Each row of the table is one of 9 films with (10-10) faces. The columns hold mean nearest-neighbour distance and work function. These were obtained from calculations with PBEsol in VASP.

| crystal | crystal structure | film | mean nearest-neighbour distance (Å) | work function (eV) |
|---|---|---|---|---|
| Ni3Sn(10-10) | P6_3/mmc | 9.1 Å | 2.4769 | 4.51 |
| NiCu(10-10) | R-3m | 3.6 Å | 2.3826 | 4.91 |
| NiPd(10-10) | P-3m1 | 4.6 Å | 2.4449 | 5.24 |
| Sc2ZnAgGe2(10-10) | – | 8 Å, Zn at the surface | 2.6494 | 4.01 |
| Ag(10-10) | hcp | 14.9 Å | 2.8304 | 4.49 |
| Cd(10-10) | hcp | 7.6 Å | 2.9333 | 4.23 |
| Pt2Te3S(10-10) | – | 14 Å, S at the surface | 2.5828 | 5.49 |
| Y(10-10) | hcp | 15.6 Å | 3.4382 | 3.36 |
| AlIr2Si2(10-10) | P-3m1 | 7.1 Å | 2.3739 | 4.85 |

Crystals with a larger work function mostly have a smaller mean nearest-neighbour distance. The tendency does not hold for every pair. For Pt2Te3S(10-10), the work function is larger than for AlIr2Si2(10-10) (5.49 eV and 4.85 eV), but the mean nearest-neighbour distance is larger (2.5828 Å and 2.3739 Å). Of all crystals in the table, Y(10-10) has the largest mean nearest-neighbour distance, with 3.4382 Å. AlIr2Si2(10-10) has the smallest, with 2.3739 Å.